**Calculated elastic constant C13 and Young's modulus for crystals that contain tin**

UPET was used to calculate the elastic constant C13 and Young's modulus of 14 crystals that contain tin with PET-OMat-S, and the results were entered in the table.

| crystal | C13 (GPa) | Young's modulus (GPa) |
|---|---|---|
| Na2Al2SiSn (P4mm) | 17.7 | 43 |
| SiGeSn2Pb2 (P3m1) | 24.0 | 44 |
| LiSnBO4 (I-4) | 56.6 | 105 |
| GeSn4C3 (P-4m2) | 67.2 | 110 |
| Cr4Sn2CN (P-3m1) | 70.2 | 130 |
| CoCuSn2 (P-6m2) | 72.5 | 86 |
| NiAgSn (I4/mmm) | 77.5 | 96 |
| Si4Ge2SnC3 (I-4m2) | 87.6 | 166 |
| CdCo2SnO6 (R3) | 99.8 | 193 |
| Ni3RuSn4 (R3) | 100.4 | 89 |
| LaRu3Sn2 (P6/mmm) | 102.2 | 144 |
| BaFe2SnO6 (P4/mmm) | 104.0 | 139 |
| Mn3Ru3Sn2 (P4mm) | 104.7 | 132 |
| Mn3Ir3Sn2 (P4mm) | 111.7 | 166 |

The Young's modulus ranged from 43 GPa for Na2Al2SiSn to 193 GPa for CdCo2SnO6. A higher elastic constant C13 mostly went together with a higher Young's modulus. The tendency did not hold for Ni3RuSn4 and Cr4Sn2CN. With a higher elastic constant C13 (100.4 GPa against 70.2 GPa), Ni3RuSn4 nevertheless had the lower Young's modulus of the two (89 GPa against 130 GPa). Although the elastic constant C13 of CdCo2SnO6 (99.8 GPa) was close to that of Ni3RuSn4 (100.4 GPa), the Young's modulus differed markedly between them, 193 GPa against 89 GPa. Divided into the 3 crystals that contain silicon and the remaining ones, the table gave mean values of Young's modulus of 84 GPa and 126 GPa.